A table of crystals of space group C2 that contain oxygen with their formation energy, mean nearest-neighbour distance and minimum direct gap

For 9 crystals of space group C2 that contain oxygen, the formation energy, mean nearest-neighbour distance and minimum direct gap were calculated with PBE, using CP2K, and are collected in the table that follows.

```
crystal    formation energy (eV/atom)  mean nearest-neighbour distance (Å)  minimum direct gap (eV)
ZrSiGe2O8                     −2.1820                               1.7268                      4.2
HfSiGe2O8                     −2.2309                               1.7223                      4.2
Li4YTaO6                      −2.6854                               2.0498                      4.1
Si3SeO8                       −2.0740                               1.6461                      3.7
Li4YNbO6                      −2.5819                               2.0636                      3.4
MgSi2SnO7                     −2.3600                               1.7207                      3.0
ZrSnO4                        −2.1742                               1.9607                      2.6
SnC3O8                        −0.8640                               1.4349                      2.4
Li4YVO6                       −2.4395                               1.9881                      1.8
```

A general tendency may be observed here: the higher the formation energy, the smaller, as a rule, the mean nearest-neighbour distance. The tendency does not hold in every case. Compare ZrSnO4 and MgSi2SnO7: the former has the higher formation energy (−2.1742 eV/atom against −2.3600 eV/atom), but its mean nearest-neighbour distance is larger (1.9607 Å against 1.7207 Å). The formation energy decreases steadily along Li4YVO6 −2.4395 eV/atom, Li4YNbO6 −2.5819 eV/atom, Li4YTaO6 −2.6854 eV/atom, where one element is replaced by the next one down its group.